Results for crystals that contain tellurium: band gaps

Calculations with PBEsol in GPAW 26.7.0 gave the band gaps of the 9 crystals that contain tellurium listed here. Before these calculations, the structures had been relaxed with r2SCAN. The mean atomic mass was not a result of the calculations. It followed directly from the formula.

| crystal | structure | band gap (eV) | mean atomic mass (u) |
|---|---|---|---|
| HgSnTeS | P4/mmm | 0.0 | 119.7 |
| Pb2TeS | P4/mmm | 0.0 | 143.5 |
| Cd3TeSeS | Imm2 | 0.4 | 96.0 |
| Ga2TeSe2 | I4_1md | 1.7 | 85.0 |
| NaBiTe2 | R-3m | 1.0 | 121.8 |
| HgCdTe2 | R3m | 0.0 | 142.1 |
| LiInTe2 | I-42d | 1.4 | 94.2 |
| Sc3Ge2BiTe8 | Pm | 0.1 | 107.9 |
| ZnCu2GeTe4 | I-42m | 0.0 | 96.9 |

Crystals with a higher mean atomic mass mostly had a smaller band gap. NaBiTe2 was an exception when compared with ZnCu2GeTe4. Its mean atomic mass was higher, 121.8 u against 96.9 u, and yet its band gap was larger, 1.0 eV against 0.0 eV. Cd3TeSeS and LiInTe2 had nearly the same mean atomic mass (96.0 u and 94.2 u), but their band gap differed clearly (0.4 eV against 1.4 eV).